**Survey of net spin moments per atom across crystals that contain nickel**

The table below gives the net spin moments per atom of 13 crystals that contain nickel, calculated with LAK in VASP 6.6.1. Each structure had already been relaxed with PBEsol, and these calculations were performed on the resulting geometries. Of the quantities tabulated, only the mean atomic mass is obtained from the formula rather than calculated. Whether every one of these crystals can actually be made is not something these calculations show. Some are known only on paper.

| crystal | structure | mean atomic mass (u) | net moment per atom (μB) |
|---|---|---|---|
| MnInNi2 | Heusler | 71.79 | 1.27 |
| Cs2NiO2 | I4/mmm | 71.30 | 0.39 |
| Fe3NiCuPt | Pm | 80.81 | 1.63 |
| Ni3P2O8 | P2_1/c | 28.16 | 0.46 |
| Co3Ni | C2/m | 58.87 | 1.57 |
| Na2NiO2 | I4/mmm | 27.33 | 0.40 |
| K2NiO2 | I4/mmm | 33.78 | 0.40 |
| NiCu | Pmmn | 61.12 | 0.29 |
| Rb2NiO2 | I4/mmm | 52.33 | 0.41 |
| CrNiPdPt | P2/m | 103.05 | 0.22 |
| Co3NiCu3Hg | P-6m2 | 78.34 | 0.78 |
| MnNi | CsCl type | 56.82 | 2.40 |
| CoNi3W8 | Pm-3m | 142.14 | 0.31 |

At 2.40 μB, the net spin moment per atom of MnNi exceeds that of every other entry, and at 0.22 μB, the net spin moment per atom of CrNiPdPt is below all the rest. The net spin moment per atom and the mean atomic mass do not appear to be related in any consistent way here. Descending one group of the periodic table, as in the series Na2NiO2 0.40 μB, K2NiO2 0.40 μB, Rb2NiO2 0.41 μB, Cs2NiO2 0.39 μB, the net spin moment per atom changes direction along the way.